This table brings together 15 crystals of two elements and reports their bulk moduli, which we compute with PBEsol+D3(BJ) in the unnamed code. The formula alone determines the mean atomic mass, so this column is not a calculated result.

| crystal | structure | mean atomic mass (u) | bulk modulus (GPa) |
|---|---|---|---|
| MgB2 | AlB2 type | 15 | 154 |
| CaC6 | R-3m | 16 | 123 |
| YB6 | CaB6 type | 22 | 183 |
| CoF2 | rutile | 32 | 125 |
| ZrB2 | AlB2 type | 38 | 262 |
| Be5Au | F-43m | 40 | 157 |
| NaBr | rock salt | 51 | 25 |
| NbN | rock salt | 53 | 352 |
| BaS3 | P-42_1m | 58 | 47 |
| CoGa | CsCl type | 64 | 217 |
| NiAs | NiAs type | 67 | 167 |
| AlSb | zinc blende | 74 | 58 |
| TbN | rock salt | 86 | 174 |
| NiSb | NiAs type | 90 | 141 |
| CoSb | NiAs type | 90 | 167 |

NbN has the highest bulk modulus in the table, 352 GPa, and NaBr the lowest, 25 GPa. The mean atomic mass and the bulk modulus show no clear relation in this table.